# Calculated mean nearest-neighbour distance and net spin moment per atom for crystals of space group P4mm

I ran PBEsol calculations in VASP 6.6.1 for 16 crystals of space group P4mm. The table gives their mean nearest-neighbour distance and net spin moment per atom.

```
crystal       mean nearest-neighbour distance (Å)  net moment per atom (μB)
HfTiCu3                                     2.597                      0.03
CdCoIrSi                                    2.489                      0.05
CuPb2H4Cl2O4                                1.503                      0.08
Nb5Co11                                     2.532                      0.20
NdCu2BiSe2O2                                2.386                      0.38
AlCoCuRu                                    2.476                      0.39
Mn2Al2SiGe                                  2.454                      0.56
Co3Ni3Ru2                                   2.488                      0.61
CoNi3Pt4                                    2.557                      0.64
ZnFeNiPb                                    2.591                      0.65
CdFeCoPb                                    2.729                      0.86
EuHfCl2O2                                   2.410                      1.15
MnFe2Ni7Pd2                                 2.488                      1.18
Mn2Cu2PbAs                                  2.594                      1.29
MnCoNiPd                                    2.502                      1.61
Fe7CoNi5Pt                                  2.479                      1.65
```

In this set, the mean nearest-neighbour distance doesn't follow the net spin moment per atom in any clear direction. Fe7CoNi5Pt has the largest net spin moment per atom in the table, at 1.65 μB. HfTiCu3 has the smallest, at 0.03 μB.